Crystals that contain cobalt: shear modulus, bulk modulus and minimum optical phonon frequency

The table lists the shear modulus, bulk modulus and minimum optical phonon frequency of 16 crystals that contain cobalt, calculated with PET-OMat-S in UPET 0.3.1.

| crystal | structure | shear modulus (GPa) | bulk modulus (GPa) | min. optical phonon at Γ (cm⁻¹) |
|---|---|---|---|---|
| Co2Pd2SiGe | Pm | 50.90 | 164 | 88.34 |
| V3Co3Si2GeSn | Pm | 58.37 | 138 | 89.22 |
| FeCo6Pt | P4/mmm | 86.76 | 140 | 117.74 |
| TaCo7 | P4/mmm | 100.10 | 190 | 122.75 |
| HfCoNiSi2 | I-4m2 | 81.24 | 179 | 135.31 |
| Fe3CoAuPd | Amm2 | 66.01 | 128 | 101.68 |
| TiAl3Co4 | Im-3m | 70.08 | 172 | 171.81 |
| NbCo6W | P-6m2 | 124.43 | 238 | 113.20 |
| Mn2CoNiP2 | P2_1/m | 88.65 | 175 | 139.04 |
| Co2Ni3Si10 | C2/m | 47.61 | 149 | 106.76 |
| Fe2CoPd | P2/m | 58.50 | 162 | 88.32 |
| Fe3Co2Ni | Cmmm | 56.49 | 171 | 106.89 |
| CoNi3PdPt3 | Pmm2 | 81.57 | 199 | 82.12 |
| AlCo2Ni2Si7 | Fmm2 | 53.16 | 142 | 155.90 |
| Cr2GaCo | Heusler | 51.31 | 158 | 160.11 |
| Li2FeCoO4 | C2/m | 62.95 | 115 | 190.99 |

- We find no clear pattern between the minimum optical phonon frequency and the shear modulus in these crystals.
- The minimum optical phonon frequency ranges from 82.12 cm⁻¹ for CoNi3PdPt3 to 190.99 cm⁻¹ for Li2FeCoO4.
- If we average over the 4 crystals that contain palladium, we obtain a minimum optical phonon frequency of 90.12 cm⁻¹. The remaining crystals give 134.14 cm⁻¹.